The effective electron mass, effective hole mass and band gap of crystals of four elements, calculated

Calculated values of effective electron mass, effective hole mass and band gap follow for 13 crystals of four elements. Method: r2SCAN+D3(BJ). Program: GPAW. Relaxation of the structures was done first, with r2SCAN.

\begin{tabular}{lrrr}
\hline
crystal & electron mass (mₑ) & hole mass (mₑ) & band gap (eV) \\
\hline
CsPbIBr2 (P4/mmm) & 0.2 & 0.16 & 1.727 \\
MgCdSi2As4 (I-4) & 0.2 & 0.25 & 1.581 \\
ZnAlAsS (R3m) & 0.2 & 0.30 & 1.814 \\
CsGeIBr2 (P4/mmm) & 0.1 & 0.06 & 0.552 \\
Al6SbAs3P2 (P3m1) & 0.4 & 0.30 & 0.823 \\
NaAgGeS3 (P2\_1) & 0.3 & 1.26 & 1.845 \\
CsCdIBr2 (P4/mmm) & 0.2 & 0.72 & 0.869 \\
CsHgAs3O6 (R3) & 1.0 & 0.94 & 2.018 \\
LiAgGeS3 (P2\_1) & 0.4 & 1.63 & 2.051 \\
Rb2AgSbCl6 (Fm-3m) & 0.4 & 0.38 & 1.563 \\
CsCaIBr2 (P4/mmm) & 0.7 & 1.21 & 4.795 \\
Al3GaSbAs3 (Amm2) & 0.1 & 0.22 & 0.526 \\
CaHClO (P6\_3mc) & 0.4 & 1.47 & 6.120 \\
\hline
\end{tabular}

As a rule, though with exceptions, a crystal with a larger band gap here also has a larger effective hole mass. Not every pair follows the tendency. CsPbIBr2 has a larger band gap than Al6SbAs3P2 (1.727 eV and 0.823 eV), but its effective hole mass is smaller (0.16 mₑ and 0.30 mₑ). The same holds for ZnAlAsS compared with CsCdIBr2. The band gap of ZnAlAsS, 1.814 eV, is larger than the 0.869 eV of CsCdIBr2, yet its effective hole mass, 0.30 mₑ, is smaller than 0.72 mₑ. CsHgAs3O6 (2.018 eV) and LiAgGeS3 (2.051 eV) are close in band gap, yet their effective hole mass values, 0.94 mₑ and 1.63 mₑ, differ clearly. CaHClO has the largest band gap in the table, at 6.120 eV, and Al3GaSbAs3 the smallest, at 0.526 eV.

A calculated crystal is not necessarily one that can be made, and some of those here exist only on paper.